## Formation energies of crystals that contain arsenic

This table covers 7 crystals that contain arsenic. The columns give formation energies, calculated with PBE using VASP. Unlike the other columns, the mean atomic mass follows from the formula and was not calculated.

```
crystal                 formation energy (eV/atom)  mean atomic mass (u)
Bi5As3 (R3m)                                 0.023                 158.7
Sr4Au3PtAs4 (P6_3/mmc)                      -0.965                 119.7
Ta3NbAs3P (C2)                              -0.661                 111.4
In3Sb2As (Cmc2_1)                           -0.008                 110.5
In3AsPN (Pm)                                 0.012                  77.4
In5AsP4 (I-4)                               -0.234                  77.3
CoAs2P2 (P2_1/c)                            -0.148                  54.1
```

For the formation energy, Sr4Au3PtAs4 marks the low end of the table and Bi5As3 the high end. Knowing the formation energy of a crystal here says little about its mean atomic mass. Averaged over the 3 crystals that contain indium, the formation energy is -0.077 eV/atom. The remaining crystals give -0.438 eV/atom.